## Work function and density of states near the Fermi level of films with (100) faces

We ran HSE06 calculations in the unnamed plane-wave code for 9 films with (100) faces, and the table gives their work function and density of states near the Fermi level. Before these calculations, the structures were relaxed with r2SCAN.

| crystal | crystal structure | film | work function (eV) | DOS within 0.2 eV of the Fermi level (states/eV per atom) |
|---|---|---|---|---|
| Ca2CuO3(100) | Immm | 4.8 Å | 3.6 | 0.3 |
| BaAg2Ge2(100) | I4/mmm | 9.1 Å | 3.6 | 0.4 |
| Ni4Mo(100) | I4/m | 11.3 Å | 4.7 | 0.5 |
| TiMo8(100) | I4/mmm | 9.4 Å | 4.1 | 0.5 |
| Ta2Ni3(100) | P4/nmm | 7.8 Å | 4.1 | 0.6 |
| Ta8W(100) | I4/mmm | 14.7 Å | 3.8 | 0.6 |
| Nb2Ni(100) | I4/mcm | 9.2 Å | 3.6 | 0.8 |
| Ti2In5(100) | P4/mbm | 5.0 Å | 3.9 | 1.0 |
| YScSb(100) | P4/nmm | 4.3 Å | 3.4 | 1.0 |

Sorting the crystals by density of states near the Fermi level leaves the work functions without a clear trend.